# Calculated volume per atom and density of crystals that contain aluminium

This section reports the volume per atom and density of 11 crystals that contain aluminium. The values were computed at the r2SCAN level using GPAW. The mean atomic mass requires no calculation of the crystal. It is fixed by the composition.

```
crystal      structure  volume per atom (Å³)  density (g/cm³)  mean atomic mass (u)
NaAlH4          I4_1/a                  11.1              1.3                     9
YAl3N4            P3m1                  12.2              3.9                    28
Al6SbAs4P         C222                  23.5              3.6                    51
NbAl            P4/mmm                  16.7              6.0                    60
AlGaRh2        Heusler                  13.5              9.3                    76
Hf3Nb3Al2C4       P3m1                  14.3              8.9                    76
AlInB2Sb4        P-4m2                  24.6              5.5                    81
Al2In4SbAs5         Cm                  27.4              5.1                    84
AlTlAsP           P3m1                  25.0              5.6                    84
GaAlSb2           P3m1                  29.1              4.9                    85
AlAgRe2         P4/mmm                  14.9             14.1                   127
```

The table shows a tendency for the mean atomic mass to grow as the volume per atom grows. AlInB2Sb4 and AlAgRe2 run against this tendency. AlInB2Sb4 has the larger volume per atom (24.6 Å³ against 14.9 Å³), yet its mean atomic mass is lower (81 u against 127 u). These calculations say nothing about whether every crystal listed can be made. Some of the crystals exist only on paper.